Table of density of states near the Fermi level, substitution energy and change in volume per atom for point defects in crystals that contain lithium

The table below lists density of states near the Fermi level, substitution energy and change in volume per atom for 7 point defects in crystals that contain lithium. All values were calculated with PBE in the unnamed code.

```json
[
  {"crystal": "Li2Ga4PtRh", "crystal structure": "R-3m", "defect": "In-doped, +2% biaxial strain in the (0001) plane, cell of 32 atoms", "DOS within 0.4 eV of the Fermi level (states/eV per atom)": 0.3, "substitution energy (eV)": 0.339, "change in volume (%)": 0.7},
  {"crystal": "LiAl", "crystal structure": "Fd-3m", "defect": "Ag-doped, cell of 32 atoms", "DOS within 0.4 eV of the Fermi level (states/eV per atom)": 0.2, "substitution energy (eV)": 0.341, "change in volume (%)": 0.4},
  {"crystal": "LiRh2Si2", "crystal structure": "P4/mbm", "defect": "Sb-doped, cell of 30 atoms", "DOS within 0.4 eV of the Fermi level (states/eV per atom)": 0.3, "substitution energy (eV)": 1.980, "change in volume (%)": 2.9},
  {"crystal": "Li2Mg", "crystal structure": "Cmcm", "defect": "Cd-doped, cell of 36 atoms", "DOS within 0.4 eV of the Fermi level (states/eV per atom)": 0.5, "substitution energy (eV)": -0.566, "change in volume (%)": -0.9},
  {"crystal": "Li3Al2Pd3", "crystal structure": "Pmm2", "defect": "Fe-doped, cell of 32 atoms", "DOS within 0.4 eV of the Fermi level (states/eV per atom)": 0.4, "substitution energy (eV)": 1.383, "change in volume (%)": -0.4},
  {"crystal": "Li7Pb2", "crystal structure": "Cmmm", "defect": "Sb-doped, cell of 36 atoms", "DOS within 0.4 eV of the Fermi level (states/eV per atom)": 0.2, "substitution energy (eV)": -1.070, "change in volume (%)": -0.7},
  {"crystal": "LiZnFe2As2", "crystal structure": "P4mm", "defect": "In-doped, cell of 24 atoms", "DOS within 0.4 eV of the Fermi level (states/eV per atom)": 0.6, "substitution energy (eV)": 1.670, "change in volume (%)": 2.7}
]
```

Crystals with a higher substitution energy mostly have a larger change in volume per atom as well. It is a tendency, not a strict rule. Compare Fe-doped Li3Al2Pd3 with In-doped Li2Ga4PtRh. Fe-doped Li3Al2Pd3 has the higher substitution energy of the two, 1.383 eV against 0.339 eV. Its change in volume per atom is still smaller, -0.4 % against 0.7 %. The substitution energy of Sb-doped LiRh2Si2 is the highest here, 1.980 eV. The substitution energy of Sb-doped Li7Pb2 is the lowest, -1.070 eV. All defects here are neutral, and the energies assume atoms are exchanged with the pure elements.